Gathered in the table are 12 crystals of space group Pnma, together with their density, formation energy and mean nearest-neighbour distance as calculated with UPET using PET-OMAD-S. The column of mean atomic masses derives from the formulas and not from the calculations.

```
crystal  mean atomic mass (u)  density (g/cm³)  formation energy (eV/atom)  mean nearest-neighbour distance (Å)
NaCaI3                   88.8             3.88                     -1.5811                                 3.06
Na2S                     26.0             2.05                     -1.0438                                 2.78
ZrSi                     59.7             5.73                     -1.0304                                 2.59
Cs2Te                   131.1             4.35                     -1.0300                                 3.73
Rb2S                     67.7             3.30                     -1.0189                                 3.25
SrLiSb                   72.1             4.52                     -0.9891                                 2.97
CaGaPt                  101.6             8.69                     -0.8987                                 2.70
LiMgN                    15.1             2.41                     -0.7154                                 2.10
AlIr                    109.6            12.65                     -0.5985                                 2.52
PdSn                    112.6             9.90                     -0.5776                                 2.66
Ru2Si                    76.7             9.93                     -0.4284                                 2.44
AgAuS                   112.3             9.36                      0.0698                                 2.39
```

In most of these crystals a higher density is matched by a higher formation energy, although this holds as a tendency rather than a rule. One pair that goes against it is ZrSi and LiMgN. Although ZrSi has the higher density, 5.73 g/cm³ compared with 2.41 g/cm³, its formation energy of -1.0304 eV/atom is lower than the -0.7154 eV/atom of LiMgN. The comparison of AlIr with AgAuS also breaks the pattern: with 12.65 g/cm³ against 9.36 g/cm³, AlIr has the higher density of the two, while its formation energy (-0.5985 eV/atom) is lower than that of AgAuS (0.0698 eV/atom).